## Calculated lattice parameter a and density for crystals of space group F-43m that contain ruthenium

Calculated quantities: lattice parameter a and density. Set: 7 crystals of space group F-43m that contain ruthenium. Method: PBE. Program: VASP. The column for mean atomic mass is derived from the composition alone.

| crystal | a (Å) | mean atomic mass (u) | density (g/cm³) |
|---|---|---|---|
| Cr5Ru | 6.643 | 60.18 | 8.18 |
| In4Ru | 8.052 | 112.07 | 7.13 |
| RuB4As | 6.103 | 36.54 | 6.41 |
| Ru2C | 5.444 | 71.38 | 8.81 |
| Ga4PtRu | 7.189 | 95.84 | 10.28 |
| RuSi4 | 6.824 | 42.68 | 4.45 |
| GaIr4Ru | 7.269 | 156.61 | 16.25 |

Of all entries, In4Ru has the largest lattice parameter a, 8.052 Å, and Ru2C the smallest, 5.444 Å. In general, where the lattice parameter a is larger, the mean atomic mass is higher too. RuSi4 and Ru2C deviate from this tendency. RuSi4 has the larger lattice parameter a of the two (6.824 Å against 5.444 Å), yet its mean atomic mass is lower than that of Ru2C (42.68 u against 71.38 u). A close match in lattice parameter a between Ga4PtRu and GaIr4Ru (7.189 Å, 7.269 Å) is accompanied by a clear difference in mean atomic mass (95.84 u, 156.61 u).